**Crystals of space group Pnnm and their calculated formation energy and mean nearest-neighbour distance**

Using GPAW 26.7.0 with PBEsol, we computed the formation energy and mean nearest-neighbour distance of 16 crystals of space group Pnnm, and the table reports the results. Only the mean atomic mass is not a computed quantity here, as it is determined by the formula.

```
crystal  formation energy (eV/atom)  mean atomic mass (u)  mean nearest-neighbour distance (Å)
AlH3                          −0.01                   7.5                                 1.71
CaF2                          −3.87                  26.0                                 2.24
VMoN2                         −0.92                  43.7                                 2.09
Cu2C                           0.89                  46.4                                 1.95
NbMoN2                        −0.94                  54.2                                 2.18
RuS2                          −0.68                  55.1                                 2.27
CuSe2                         −0.11                  73.8                                 2.42
HfMoN2                        −1.08                  75.6                                 2.22
PtS2                          −0.23                  86.4                                 2.39
FeSb2                         −0.11                  99.8                                 2.52
CuIrGe2                       −0.18                 100.3                                 2.50
MoSb2                          0.15                 113.2                                 2.69
PtAs2                         −0.49                 115.0                                 2.46
CuAuSn2                       −0.15                 124.5                                 2.68
WSb2                           0.35                 142.5                                 2.74
RuBi2                          0.08                 173.0                                 2.70
```

The mean nearest-neighbour distance ranges from 1.71 Å for AlH3 to 2.74 Å for WSb2. In general, the mean atomic mass is higher where the mean nearest-neighbour distance is larger, with some exceptions. CaF2 runs against this trend. Its mean nearest-neighbour distance is larger than that of Cu2C (2.24 Å against 1.95 Å), yet its mean atomic mass is lower (26.0 u against 46.4 u). One more departure from the trend concerns RuS2 and HfMoN2, where the crystal with the larger mean nearest-neighbour distance, RuS2 at 2.27 Å against 2.22 Å, does not have the expected mean atomic mass: its value of 55.1 u is lower than the 75.6 u found for HfMoN2.